### Calculated surface energy and mean nearest-neighbour distance of films with (110) faces

Below are the surface energy and mean nearest-neighbour distance of 9 films with (110) faces. The values are results of SevenNet-0 calculations carried out with SevenNet.

| crystal | crystal structure | film | surface energy (J/m²) | mean nearest-neighbour distance (Å) |
|---|---|---|---|---|
| MgGeAs2(110) | I-42d | 10.6 Å | 0.5 | 2.49 |
| Ni4W(110) | I4/m | 4.0 Å | 2.3 | 2.40 |
| Ta2O5(110) | Cmmm | 11.1 Å | 0.6 | 1.92 |
| FeRh(110) | CsCl type | 6.3 Å | 1.6 | 2.56 |
| Mg2Sn(110) | antifluorite | 11.9 Å | 0.6 | 2.93 |
| Co(110) | fcc | 6.1 Å | 2.3 | 2.43 |
| LaNi2SiGe(110) | I4mm | 8.2 Å | 1.0 | 2.42 |
| Zr2HfCN2(110) | I4mm | 4.6 Å | 1.2 | 2.17 |
| Nb5CN4(110) | I4/m | 14.8 Å | 1.1 | 2.13 |

No clear relation between the surface energy and the mean nearest-neighbour distance can be seen in this table.